## On the maximum atomic spin moment, gap between filled and empty levels and change in volume per atom of arsenic-doped crystals

The following table contains the maximum atomic spin moment, gap between filled and empty levels and change in volume per atom of 14 arsenic-doped crystals. These values were obtained by calculation with HSE06, run in the unnamed code.

| crystal | crystal structure | defect | max. spin moment of an atom (μB) | gap between filled and empty levels (eV) | change in volume (%) |
|---|---|---|---|---|---|
| Al2O3 | C2/m | As-doped, cell of 60 atoms | 0.3 | 1.50 | 2.8 |
| ZnAg2SiO4 | Pc | As-doped, cell of 32 atoms | 0.3 | 0.88 | 3.7 |
| Ca2SnO4 | Pbam | As-doped, cell of 28 atoms | 0.5 | 1.20 | 6.5 |
| HfO2 | P2_1/c | As-doped, cell of 24 atoms | 0.4 | 1.70 | 3.2 |
| BaTiO3 | Amm2 | As-doped, cell of 40 atoms | 0.4 | 1.06 | 6.7 |
| Li2O | Pnma | As-doped, cell of 48 atoms | 0.4 | 1.58 | 9.8 |
| Ca2NiN2 | I4/mmm | As-doped, cell of 30 atoms | 1.3 | 1.69 | 5.6 |
| ZnGa2S4 | P-42m | As-doped, cell of 28 atoms | 0.4 | 1.55 | 1.6 |
| MgTe | R3m | As-doped, cell of 42 atoms | 0.4 | 0.87 | -0.7 |
| Ga2S3 | Cc | As-doped, cell of 40 atoms | 0.4 | 1.20 | 1.1 |
| SnO2 | P4_2/mnm | As-doped, cell of 24 atoms | 0.5 | 0.99 | 7.1 |
| PbTiO3 | P4mm | As-doped, cell of 30 atoms | 0.3 | 0.00 | 7.2 |
| Y2O3 | Ia-3 | As-doped, cell of 40 atoms | 0.3 | 1.74 | 2.7 |
| LaGaS2O | Pbcm | As-doped, cell of 40 atoms | 0.3 | 1.12 | 4.5 |

- The largest change in volume per atom in the table was that of As-doped Li2O (9.8 %), and the smallest was that of As-doped MgTe (-0.7 %).
- Across these crystals, the change in volume per atom varied without any evident pattern with respect to the maximum atomic spin moment.
- For the 10 crystals in the table that contain oxygen, the change in volume per atom averaged 5.4 %. The remaining crystals averaged 1.9 %.